Results for films that contain oxygen: work function and density of states near the Fermi level

The table lists the work function and density of states near the Fermi level of 14 films that contain oxygen, calculated with LDA in SIESTA. The crystal structures had been relaxed beforehand with PBEsol.

| crystal | crystal structure | film | work function (eV) | DOS within 0.2 eV of the Fermi level (states/eV per atom) |
|---|---|---|---|---|
| LiTiO2(11-20) | R-3m | 4.3 Å | 3.064 | 0.18 |
| CrO2(001) | P4_2/mnm | 7.2 Å | 6.234 | 0.22 |
| Li4VMnO4F2(100) | – | 9 Å, Mn at the surface | 4.361 | 0.31 |
| Ca5B2C3O5(100) | – | 9 Å, B at the surface | 2.754 | 0.46 |
| VMnO4(100) | Cmmm | 9.4 Å | 6.556 | 0.49 |
| NbWO4(010) | Cmmm | 14.1 Å | 5.227 | 0.49 |
| NbVO4(100) | P-42_1m | 7.0 Å | 5.456 | 0.53 |
| VO2(100) | P4_2/mnm | 11.3 Å | 5.876 | 0.55 |
| TiO(11-20) | WC type | 8.4 Å | 3.478 | 0.77 |
| Fe2O3(0001) | R-3c | 6.6 Å | 4.512 | 0.84 |
| MgPdO2(10-10) | R-3m | 5.3 Å | 5.366 | 0.90 |
| Ag3O4(010) | P2_1/c | 4.6 Å | 6.722 | 0.92 |
| MgCo2O3(001) | – | 12 Å, Mg at the surface | 3.165 | 1.22 |
| MnCo2O3(001) | – | 12 Å, Mn at the surface | 3.842 | 1.38 |

Of the crystals listed, MnCo2O3(001) has the highest density of states near the Fermi level, at 1.38 states/eV per atom, and LiTiO2(11-20) the lowest, at 0.18 states/eV per atom. For the crystals listed, the density of states near the Fermi level shows no clear dependence on the work function.